## Calculated band gaps for crystals that contain oxygen

What follows is a table of 18 crystals that contain oxygen. The band gaps in it were calculated at the PBE level with SIESTA 5.4.2. Before these calculations, the structures had been relaxed with a different method, PBEsol. Only the mean atomic mass is not a result of the calculations, since it is just the formula weight divided by the number of atoms. With PBE, calculated band gaps are usually smaller than the measured values.

```
crystal	band gap (eV)	mean atomic mass (u)
Ba2TiNbO6 (P4/mmm)	0.00	51.1
Ca3Hf4SnO12 (Im-3)	4.24	57.2
BaZr2PbO6 (Pmm2)	3.31	62.3
Li2TaNbO6 (C2/m)	3.69	38.4
CaRuPbBiO6 (F-43m)	0.00	65.3
Hf2SnO6 (I4/mmm)	1.56	63.5
HfRuPb2O6 (I4mm)	0.00	79.0
Zr2N2O (C2/m)	1.74	45.3
Mn2O3 (Ia-3)	0.00	31.6
MgZnAl4O8 (F-43m)	4.60	23.3
HfTiV2O8 (Cm)	0.22	38.0
Mn4NiCuO8 (F-43m)	0.00	33.6
LaTa2TlO7 (P4/mmm)	2.13	74.3
LiMn2O3 (C2/c)	0.00	27.5
La2CoO4 (I4/mmm)	0.00	57.2
Ba2HfTiO6 (Pmm2)	2.38	59.7
Ba2ZrTiO6 (Amm2)	2.73	51.0
Hf2NbAlO8 (Cmm2)	2.47	50.4
```

If you compare the band gap column with the mean atomic mass column, there is no clear pattern between them in this set. The mean band gap is 0.00 eV for the 3 crystals that contain manganese and 1.94 eV for all the others.